**Table of calculated lattice parameter a and maximum zone-centre phonon frequency without LO shift: crystals of space group P3m1 that contain sulfur**

The table reports lattice parameter a and maximum zone-centre phonon frequency without LO shift for 9 crystals of space group P3m1 that contain sulfur. These values were not measured but calculated, with rev-vdW-DF2 in CP2K.

\begin{tabular}{lrr}
\hline
crystal & a (Å) & max. phonon at Γ, no LO shift (cm⁻¹) \\
\hline
WMoSe2S2 & 3.24 & 433.19 \\
MoSeS & 3.27 & 370.48 \\
TiSeS & 3.46 & 353.24 \\
Mo4Te5SeS2 & 3.47 & 384.69 \\
WMoTe3S & 3.48 & 385.56 \\
GeSeS & 3.56 & 335.57 \\
Hf2Se3S & 3.71 & 301.13 \\
Hf2TeSe2S & 3.75 & 291.40 \\
ZnCd3S4 & 4.09 & 315.05 \\
\hline
\end{tabular}

The largest lattice parameter a in the table is found for ZnCd3S4 (4.09 Å), and the smallest lattice parameter a for WMoSe2S2 (3.24 Å). Across the table, a larger lattice parameter a mostly coincides with a lower maximum zone-centre phonon frequency without LO shift. The tendency does not hold for WMoTe3S and MoSeS. With a lattice parameter a of 3.48 Å, WMoTe3S exceeds MoSeS (3.27 Å), but its maximum zone-centre phonon frequency without LO shift, 385.56 cm⁻¹, is higher than that of MoSeS, 370.48 cm⁻¹. The 4 crystals that contain molybdenum have a mean lattice parameter a of 3.37 Å, compared with 3.71 Å for the remaining crystals.